A table of volume per atom and density for crystals that contain tantalum

Let me start with what is in the table: 10 crystals that contain tantalum and their volume per atom and density, each value from an unnamed-code calculation with r2SCAN.

| crystal | volume per atom (Å³) | density (g/cm³) |
|---|---|---|
| TaSiGe4Pb2 (P-42m) | 27.146 | 6.988 |
| TaW2Mo2C5 (P-6m2) | 10.582 | 12.563 |
| Hf2TaNbGe4 (Pmmm) | 17.657 | 10.831 |
| HfTaCu2 (P-6m2) | 16.018 | 12.609 |
| TaCo2N3 (C2/m) | 8.962 | 10.525 |
| TaNb2In (P2/m) | 19.406 | 10.302 |
| Sr3Ta2NbO9 (P-3m1) | 13.146 | 7.256 |
| TaNb2C3 (P-6m2) | 11.567 | 9.637 |
| TaN (P6_3/mmc) | 10.766 | 15.034 |
| Ta8W (I4/mmm) | 17.776 | 16.933 |

Sorting these crystals by density tells us nothing clear about their volume per atom. So here is the rule: take the mean atomic mass in u, divide by the volume per atom in Å³, and multiply by 1.6605. That gives the density in g/cm³. If we look down the density column, Ta8W has the highest density, 16.933 g/cm³, while TaSiGe4Pb2 has the lowest density, 6.988 g/cm³.